## Computed lattice parameter a, formation energy and density for crystals of space group P-62m that contain sulfur

The following table gives calculated lattice parameter a, formation energy and density for 6 crystals of space group P-62m that contain sulfur. The calculations used PBEsol and were carried out in Quantum ESPRESSO 7.5. The mean atomic mass in the table is not a calculated result. It follows directly from the formula.

| crystal | a (Å) | formation energy (eV/atom) | density (g/cm³) | mean atomic mass (u) |
|---|---|---|---|---|
| K5AgS3 | 8.4522 | -0.8254 | 2.31 | 44.4 |
| NaS | 7.6095 | -0.8465 | 2.07 | 27.5 |
| Na2V3TeS6 | 5.5109 | -1.0415 | 3.94 | 43.2 |
| V3Au2TeS6 | 5.4389 | -0.7866 | 7.18 | 72.2 |
| V3Ag2TeS6 | 5.4215 | -0.8254 | 5.62 | 57.4 |
| V3Cu2TeS6 | 5.3811 | -0.7777 | 5.21 | 50.0 |

The largest lattice parameter a in the table belongs to K5AgS3, and the smallest lattice parameter a belongs to V3Cu2TeS6. Sorting by lattice parameter a and by density gives broadly opposite orders, since crystals with a larger lattice parameter a tend to have a lower density. A counterexample: V3Au2TeS6 (lattice parameter a 5.4389 Å, density 7.18 g/cm³) and V3Cu2TeS6 (lattice parameter a 5.3811 Å, density 5.21 g/cm³). The lattice parameter a of V3Au2TeS6 is larger, yet its density is higher. For V3Cu2TeS6 5.3811 Å, V3Ag2TeS6 5.4215 Å, V3Au2TeS6 5.4389 Å, where only one element changes down a group of the periodic table, the lattice parameter a increases throughout. With almost equal lattice parameter a, 5.5109 Å for Na2V3TeS6 and 5.4389 Å for V3Au2TeS6, the two crystals still differ clearly in density, at 3.94 g/cm³ and 7.18 g/cm³.